### Crystals that contain selenium: elastic constant C44, maximum zone-centre phonon frequency without LO shift, elastic constant C11 and elastic constant C13

The following data cover 7 crystals that contain selenium. Their elastic constant C44, maximum zone-centre phonon frequency without LO shift, elastic constant C11 and elastic constant C13 were calculated with PBE+D3(BJ), using GPAW 26.7.0.

```
crystal    structure  C44 (GPa)  max. phonon at Γ, no LO shift (cm⁻¹)  C11 (GPa)  C13 (GPa)
InSe           P-6m2       11.0                                   222       65.0      13.86
Ga3InSe3S       P3m1       11.0                                   322       86.9      11.86
GaSe        P6_3/mmc        9.3                                   310       92.3      10.48
BiAsTe2Se        R3m       36.1                                   191       92.9      28.49
Sb2TeSeS         R3m       29.0                                   211       95.3      25.97
SbAsTeSe2        R3m       36.0                                   210       96.4      28.08
WSeS          P6_3mc       23.3                                   418      226.9      11.91
```

There is a general tendency for a higher elastic constant C13 to be accompanied by a lower maximum zone-centre phonon frequency without LO shift. Compare WSeS with GaSe: the elastic constant C13 is 11.91 GPa for WSeS and 10.48 GPa for GaSe, so higher for WSeS, whereas the maximum zone-centre phonon frequency without LO shift of WSeS, 418 cm⁻¹, is higher than that of GaSe, 310 cm⁻¹. Of the crystals listed, 3 contain tellurium. Their mean maximum zone-centre phonon frequency without LO shift is 204 cm⁻¹, compared with 318 cm⁻¹ for the others.